# Maximum atomic spin moment and gap between filled and empty levels across point defects in crystals that contain silicon

This entry collects maximum atomic spin moment and gap between filled and empty levels of 9 point defects in crystals that contain silicon. We calculated everything with HSE06, using Quantum ESPRESSO. The crystal structures were relaxed beforehand with r2SCAN.

```
crystal   crystal structure                                     defect  max. spin moment of an atom (μB)  gap between filled and empty levels (eV)
Si3N4                 I-43d                  C-doped, cell of 28 atoms                             0.414                                      2.65
TiSi3O8                P2/m                                    12.5% N                             0.622                                      2.69
Sr2SiCN4               C2/m                  B-doped, cell of 32 atoms                             0.241                                      1.46
Si                  diamond               Si vacancy, cell of 53 atoms                             0.157                                      0.20
TiSiO4                F-43m                  V-doped, cell of 24 atoms                             0.690                                      1.96
MgSiP2O8               Amm2  P vacancy (site 1 of 2), cell of 23 atoms                             0.386                                      0.16
BeSiN2               Pna2_1  N vacancy (site 2 of 2), cell of 31 atoms                             0.084                                      1.32
KLaSiS4              P2_1/m                                   12.5% Cl                             0.154                                      1.23
SiS2                  I-42d                 Au-doped, cell of 24 atoms                             0.118                                      0.00
```

Of all crystals in the table, TiSi3O8 with 12.5% N has the largest gap between filled and empty levels (2.69 eV) and Au-doped SiS2 the smallest gap between filled and empty levels (0.00 eV). Maximum atomic spin moment and gap between filled and empty levels tend to go up together here: where the maximum atomic spin moment is larger, the gap between filled and empty levels is mostly larger as well. The P vacancy in MgSiP2O8 and the N vacancy in BeSiN2 don't fit this. The maximum atomic spin moment of the P vacancy in MgSiP2O8 is larger (0.386 μB vs. 0.084 μB), but its gap between filled and empty levels of 0.16 eV is smaller than the 1.32 eV of the N vacancy in BeSiN2.